**Computed change in volume per atom, maximum gap near the Fermi level and distance to the site's neighbours of selected cadmium-doped crystals**

Calculations were carried out with the unnamed plane-wave code at the HSE06 level for 19 cadmium-doped crystals. The change in volume per atom, maximum gap near the Fermi level and distance to the site's neighbours obtained are listed below.

```
crystal       crystal structure                      defect  change in volume (%)  max. gap near the Fermi level (eV)  mean distance to neighbours (Å)
NbAlO4                     C2/m  Cd-doped, cell of 36 atoms                  4.35                                3.17                           2.1892
Y2ZnNiO6                    R-3  Cd-doped, cell of 40 atoms                  3.63                                2.43                           2.2215
SrAl4O7                    C2/c  Cd-doped, cell of 48 atoms                  2.58                                3.06                           2.1464
ZnGa2S4                   P-42m  Cd-doped, cell of 28 atoms                  2.16                                3.04                           2.5103
MgAl2O4                    Cmcm  Cd-doped, cell of 70 atoms                  2.06                                5.43                           2.1428
Cs3K2AgSb2                 R-3m  Cd-doped, cell of 32 atoms                  1.69                                1.14                           2.7172
ZnAg2SiS4                    Pc  Cd-doped, cell of 32 atoms                  1.66                                2.82                           2.5227
ZnTe                     P6_422  Cd-doped, cell of 24 atoms                  1.61                                1.22                           2.8308
SnO2                       Pbcn  Cd-doped, cell of 24 atoms                  1.56                                1.60                           2.1551
ZnAg2I4                  Pmn2_1  Cd-doped, cell of 28 atoms                  1.35                                3.17                           2.8110
ZnGa2O4                  spinel  Cd-doped, cell of 56 atoms                  1.27                                4.23                           2.1120
ZnGeO3                      R3c  Cd-doped, cell of 40 atoms                  1.25                                3.56                           2.1074
La2Zn2SbAsO2               P4mm  Cd-doped, cell of 32 atoms                  1.06                                0.99                           2.8658
KZn2BBr2O3                  R32  Cd-doped, cell of 63 atoms                  1.06                                5.04                           2.1677
ZnSe                zinc blende  Cd-doped, cell of 54 atoms                  0.87                                2.34                           2.6118
MgHgS2                       Cm  Cd-doped, cell of 32 atoms                  0.76                                1.95                           2.5417
GaCuTe2                   I-42d  Cd-doped, cell of 40 atoms                  0.66                                1.27                           2.7900
ScN                   rock salt  Cd-doped, cell of 54 atoms                  0.64                                1.12                           2.3658
Ga3InP4                    Amm2  Cd-doped, cell of 32 atoms                 -0.19                                1.66                           2.4998
```

The distance to the site's neighbours and the maximum gap near the Fermi level are found to change in opposite directions in most cases. Cd-doped ZnAg2I4 goes against this: its distance to the site's neighbours is larger than that of Cd-doped SnO2 (2.8110 Å against 2.1551 Å), yet its maximum gap near the Fermi level is larger (3.17 eV against 1.60 eV). For Cd-doped SnO2 and Cd-doped KZn2BBr2O3, the distance to the site's neighbours is nearly identical (2.1551 Å and 2.1677 Å), but the maximum gap near the Fermi level differs markedly (1.60 eV and 5.04 eV).